### Maximum atomic spin moment and maximum gap near the Fermi level of point defects in crystals that contain gallium

Here are 9 point defects in crystals that contain gallium. The maximum atomic spin moment and maximum gap near the Fermi level in each row come from PBEsol calculations run in Quantum ESPRESSO. The geometries come from an earlier relaxation with PBE, not from the method used for the values.

```
crystal     crystal structure                                      defect  max. spin moment of an atom (μB)  max. gap near the Fermi level (eV)
ScAl2GaO6                  R3                Sc vacancy, cell of 39 atoms                             0.431                                3.72
Be2Al3GaO8                 Pm  Al vacancy (site 1 of 3), cell of 41 atoms                             0.774                                3.09
BaLiGaF6                 P312            H interstitial, cell of 28 atoms                             0.737                                3.00
ScGaO3                    R3c                                     16.7% N                             0.584                                1.95
AlGaO3                     Cm                                     16.7% N                             0.584                                1.94
AlGa3O6                    R3                                     16.7% N                             0.573                                1.49
TaGaC2                    R3m         Ga-on-Ta antisite, cell of 28 atoms                             0.001                                0.92
AlGaS3                   C2/m                Ga vacancy, cell of 29 atoms                             0.250                                0.91
GaCuO2               P6_3/mmc                                      25% Zn                             0.236                                0.35
```

Crystals with a larger maximum gap near the Fermi level mostly have a larger maximum atomic spin moment too. Compare the Sc vacancy in ScAl2GaO6 and ScGaO3 with 16.7% N. The maximum gap near the Fermi level of the Sc vacancy in ScAl2GaO6 is larger, 3.72 eV against 1.95 eV, but its maximum atomic spin moment is smaller: 0.431 μB against 0.584 μB.